The table that follows gives calculated values of distance to the site's neighbours, substitution energy and change in volume per atom for 9 nitrogen-doped crystals. All calculations were run in UPET 0.3.1 with PET-OMat-S+D3(BJ).

```
crystal    crystal structure                     defect  mean distance to neighbours (Å)  substitution energy (eV)  change in volume (%)
Al2SeS                 P-6m2  N-doped, cell of 32 atoms                           1.8726                       1.4                 -2.18
Si4SnC5                I-4m2  N-doped, cell of 50 atoms                           1.9262                      -1.4                 -0.54
Zr2TeSO2                P2_1  N-doped, cell of 24 atoms                           1.9990                       1.8                  0.87
Ti2CO2                 I-4m2  N-doped, cell of 25 atoms                           2.0200                      -2.7                 -0.77
W2Mo2TeS7               P3m1  N-doped, cell of 36 atoms                           2.0352                       1.9                 -0.79
WSeS                   P-6m2  N-doped, cell of 24 atoms                           2.0352                       1.2                 -1.65
HfS2               CdI2 type  N-doped, cell of 27 atoms                           2.0484                       1.3                 -0.87
ZrHfTiS6                P3m1  N-doped, cell of 36 atoms                           2.0713                       1.5                 -1.22
GaInSbP                 P3m1  N-doped, cell of 32 atoms                           2.2147                       1.0                 -3.13
```

No clear relation between substitution energy and change in volume per atom emerges from this table. The highest substitution energy in the table, 1.9 eV, belongs to N-doped W2Mo2TeS7, whereas N-doped Ti2CO2 has the lowest, -2.7 eV. The defects are neutral, and their energies refer to atoms exchanged with the pure elements.